Computed with PBE (VASP): effective hole mass, formation energy and band gap for 8 crystals of space group Fm-3m. Mean atomic mass comes straight from the formula, not from the calculations.

| crystal | hole mass (mₑ) | formation energy (eV/atom) | mean atomic mass (u) | band gap (eV) |
|---|---|---|---|---|
| Cs2AgAsCl6 | 0.4 | -1.24 | 66 | 1.291 |
| ZrTiPb2O6 | 0.5 | -2.38 | 65 | 2.374 |
| Cs2KScH6 | 1.2 | -0.29 | 36 | 2.844 |
| Cs2InTlCl6 | 0.7 | -1.53 | 80 | 2.512 |
| Ba2TaAlO6 | 1.1 | -2.99 | 58 | 3.532 |
| Cs2AgSbCl6 | 0.4 | -1.33 | 71 | 1.379 |
| Ca6SbAsN2 | 0.2 | -1.09 | 47 | 0.562 |
| Cs2AgBiCl6 | 0.5 | -1.38 | 80 | 1.839 |

Crystals with a larger effective hole mass mostly have a larger band gap too. Compare Cs2KScH6 and Ba2TaAlO6: the effective hole mass of Cs2KScH6 is larger (1.2 mₑ against 1.1 mₑ), while its band gap is smaller (2.844 eV against 3.532 eV). For the 3 entries that contain silver, the effective hole mass averages 0.4 mₑ. The remaining ones average 0.7 mₑ. The effective hole mass ranges from 0.2 mₑ for Ca6SbAsN2 to 1.2 mₑ for Cs2KScH6.